## Volume per atom and density across crystals that contain sulfur

We calculated the volume per atom and density of 9 crystals that contain sulfur. The method was PBE, and the runs were done in the unnamed code. The mean atomic mass is the exception among the columns. It follows from the formula alone.

| crystal | structure | volume per atom (Å³) | mean atomic mass (u) | density (g/cm³) |
|---|---|---|---|---|
| Bi2S | P6/mmm | 30.5 | 150.01 | 8.2 |
| Tl3S2 | R-3m | 28.9 | 135.45 | 7.8 |
| Cd3Hg2S5 | R3m | 26.4 | 89.87 | 5.7 |
| In2S | P4/mmm | 25.7 | 87.23 | 5.6 |
| ZrTaS3 | cubic perovskite | 21.2 | 73.67 | 5.8 |
| MgPtS3 | P-6m2 | 21.7 | 63.11 | 4.8 |
| ScInS3 | P6/mmm | 29.1 | 51.19 | 2.9 |
| ZnS3 | Fm-3m | 16.1 | 40.39 | 4.2 |
| BeS | Fd-3m | 13.0 | 20.54 | 2.6 |

In the table, Bi2S has the highest density. That value is 8.2 g/cm³. At the other end sits BeS, with 2.6 g/cm³. Put the density next to the mean atomic mass. Where the density is higher, the mean atomic mass is mostly higher as well. Compare ZrTaS3 with Cd3Hg2S5. The density is 5.8 g/cm³ for ZrTaS3 and 5.7 g/cm³ for Cd3Hg2S5. The mean atomic mass is 73.67 u for ZrTaS3 and 89.87 u for Cd3Hg2S5. So here the trend breaks, since the mean atomic mass of ZrTaS3 is lower. One thing to remember: PBE usually gives slightly larger volumes than measured. The densities then come out slightly low.